**The maximum gap near the Fermi level and maximum shift of a host atom of point defects in crystals that contain selenium**

This table gives the maximum gap near the Fermi level and maximum shift of a host atom of 11 point defects in crystals that contain selenium. The figures were calculated, using PBE within GPAW 26.7.0.

```
crystal     crystal structure                                                    defect  max. gap near the Fermi level (eV)  max. shift of a host atom (Å)
Cd3TeSeS                 P3m1      Cd vacancy (next to 3 Se and 1 Te), cell of 23 atoms                               0.596                          0.281
GaInSe2                     –                       In vacancy, sheet, cell of 31 atoms                               0.985                          0.779
LiGaSe2                   R3m      Se vacancy (next to 3 Ga and 1 Li), cell of 27 atoms                               0.912                          2.242
Cd8Te6SeS                Pmm2                Te vacancy (site 1 of 3), cell of 31 atoms                               0.719                          1.116
Zn2SeS                  P-4m2                         Zn interstitial, cell of 33 atoms                               0.977                          0.122
Sn2Pb3SeS4                 Cm                Pb vacancy (site 2 of 3), cell of 29 atoms                               0.380                          0.287
Bi4Te3Se3                   –  Te-on-Se antisite (3-fold site), sheet, cell of 20 atoms                               0.895                          0.032
WSeS                        –                       Se vacancy, sheet, cell of 35 atoms                               1.255                          0.151
TlBiSe2                  R-3m                         Bi interstitial, cell of 29 atoms                               0.333                          1.506
CdSe              zinc blende                       Se-on-Cd antisite, cell of 32 atoms                               0.489                          0.137
K2Pt4Se3S3                 Cm                Se vacancy (site 1 of 2), cell of 23 atoms                               0.267                          0.378
```

The largest maximum shift of a host atom in the table belongs to the Se vacancy in LiGaSe2, at 2.242 Å, and the smallest to the Te-on-Se antisite in Bi4Te3Se3, at 0.032 Å. The maximum gap near the Fermi level and the maximum shift of a host atom show no obvious connection across these crystals.